Calculated mean nearest-neighbour distance and surface energy for films with (10-10) faces

The mean nearest-neighbour distance and surface energy of 10 films with (10-10) faces were calculated with PET-OMAD-S in UPET and are gathered in the table that follows.

```
crystal,crystal structure,film,mean nearest-neighbour distance (Å),surface energy (J/m²)
TaNb2C3(10-10),P-3m1,10.9 Å,2.1197,3.447
Nb2C(10-10),CdI2 type,16.3 Å,2.1586,2.934
TaCu(10-10),R-3m,6.5 Å,2.5579,2.011
Pt2Si(10-10),P-62m,5.6 Å,2.3882,1.830
PdPtSi(10-10),P-62m,11.1 Å,2.4163,1.826
LiYSi(10-10),P-62m,18.0 Å,2.7391,1.383
Mg5In(10-10),P-62m,19.2 Å,3.1218,0.731
LiAuSn2(10-10),P-3m1,14.9 Å,2.6971,0.645
ZnS(10-10),P6_3mc,6.7 Å,2.2311,0.556
K(10-10),P6_3/mmc,16.3 Å,4.6186,0.067
```

As a rule, though with exceptions, a crystal whose surface energy is higher has a smaller mean nearest-neighbour distance. Among the crystals that break the pattern are TaCu(10-10) and ZnS(10-10), where a higher surface energy for TaCu(10-10) (2.011 J/m² against 0.556 J/m²) goes with a larger mean nearest-neighbour distance (2.5579 Å against 2.2311 Å). At 4.6186 Å, the mean nearest-neighbour distance of K(10-10) is the largest listed, whereas that of TaNb2C3(10-10), at 2.1197 Å, is the smallest.